Calculated elastic constant C44 and formation energy of crystals of three elements

The elastic constant C44 and formation energy of 6 crystals of three elements have been calculated with r2SCAN, using the unnamed code. The results are collected in the following table.

```json
[
  {"crystal": "Al5RhMo2", "structure": "P4/mmm", "C44 (GPa)": 95.9, "formation energy (eV/atom)": -0.2742},
  {"crystal": "TiTaRu2", "structure": "P4/mmm", "C44 (GPa)": 95.3, "formation energy (eV/atom)": -0.6106},
  {"crystal": "TaMo3C4", "structure": "Pm-3m", "C44 (GPa)": 148.4, "formation energy (eV/atom)": -0.1044},
  {"crystal": "AlIn3N4", "structure": "R-3m", "C44 (GPa)": 111.3, "formation energy (eV/atom)": -0.1936},
  {"crystal": "Ti2NbAl5", "structure": "P4/mmm", "C44 (GPa)": 106.7, "formation energy (eV/atom)": -0.4341},
  {"crystal": "YIn3N4", "structure": "Pm-3m", "C44 (GPa)": 125.0, "formation energy (eV/atom)": -0.4068}
]
```

A tendency is seen for the elastic constant C44 to rise with the formation energy: a higher formation energy mostly goes with a higher elastic constant C44. An exception is found in Al5RhMo2 and Ti2NbAl5: the formation energy of Al5RhMo2 is higher (−0.2742 eV/atom against −0.4341 eV/atom), yet its elastic constant C44 is lower (95.9 GPa against 106.7 GPa). The lowest formation energy was calculated for TiTaRu2 and the highest for TaMo3C4, with values of −0.6106 eV/atom and −0.1044 eV/atom respectively.